Below are the density, band gap, estimated Vickers hardness and volume per atom of 7 crystals that contain antimony. Each value was computed with AM05 in VASP 6.6.1.

\begin{tabular}{lrrrr}
\hline
crystal & density (g/cm³) & band gap (eV) & estimated Vickers hardness (GPa) & volume per atom (Å³) \\
\hline
In4Sb3P (P-43m) & 5.5 & 0.000 & 3.50 & 32.42 \\
In3Sb2P (Imm2) & 5.4 & 0.000 & 3.62 & 31.54 \\
AlGa2Sb3 (I-4m2) & 5.1 & 0.368 & 4.66 & 29.03 \\
GaSb (zinc blende) & 5.5 & 0.000 & 4.65 & 28.75 \\
Al3SbAs2 (I-4m2) & 3.9 & 1.148 & 5.35 & 25.04 \\
B4Sb3As (P-43m) & 6.0 & 0.761 & 14.14 & 16.78 \\
B4SbAs3 (P-43m) & 5.5 & 0.939 & 17.18 & 14.65 \\
\hline
\end{tabular}

As a rule, a larger volume per atom goes with a lower estimated Vickers hardness, though not in every case. The tendency does not hold for AlGa2Sb3 and GaSb. The volume per atom of AlGa2Sb3, 29.03 Å³, is larger than that of GaSb, 28.75 Å³, but its estimated Vickers hardness, 4.66 GPa, is higher than the 4.65 GPa of GaSb. Of the crystals listed, B4SbAs3 has the highest estimated Vickers hardness, 17.18 GPa, and In4Sb3P has the lowest, 3.50 GPa.